# Overview of maximum zone-centre phonon frequency without LO shift, formation energy and mean nearest-neighbour distance for crystals of space group R-3m

I've put the maximum zone-centre phonon frequency without LO shift, formation energy and mean nearest-neighbour distance of 11 crystals of space group R-3m into the table below. The figures come from SevenNet-0 calculations run in SevenNet. The mean atomic mass follows from the formula alone and needs no calculation of this kind.

| crystal | max. phonon at Γ, no LO shift (cm⁻¹) | mean atomic mass (u) | formation energy (eV/atom) | mean nearest-neighbour distance (Å) |
|---|---|---|---|---|
| CaReF6 | 630 | 42.53 | -2.60 | 2.05 |
| Ca2TeO | 233 | 55.94 | -2.01 | 2.74 |
| LaY4P5 | 299 | 64.94 | -1.62 | 2.86 |
| CuAsF4 | 306 | 35.74 | -1.50 | 2.21 |
| Rb2Sn2O3 | 613 | 65.19 | -1.46 | 2.38 |
| Fe3Co3S8 | 378 | 42.92 | -0.43 | 2.18 |
| TiNb2C | 599 | 61.42 | -0.40 | 2.38 |
| ErVC2 | 634 | 60.56 | -0.40 | 2.21 |
| Al7Mo6 | 493 | 58.81 | -0.18 | 2.56 |
| NaN3 | 2154 | 16.25 | -0.18 | 1.53 |
| Co3Cu | 211 | 60.09 | 0.07 | 2.49 |

NaN3 has the highest maximum zone-centre phonon frequency without LO shift in the table, at 2154 cm⁻¹, and Co3Cu the lowest, at 211 cm⁻¹. In most cases a higher maximum zone-centre phonon frequency without LO shift goes with a smaller mean nearest-neighbour distance, although there are exceptions. There are exceptions, such as Rb2Sn2O3 compared with Fe3Co3S8. The maximum zone-centre phonon frequency without LO shift is higher for Rb2Sn2O3, at 613 cm⁻¹ rather than 378 cm⁻¹, and yet the mean nearest-neighbour distance is larger, at 2.38 Å rather than 2.18 Å.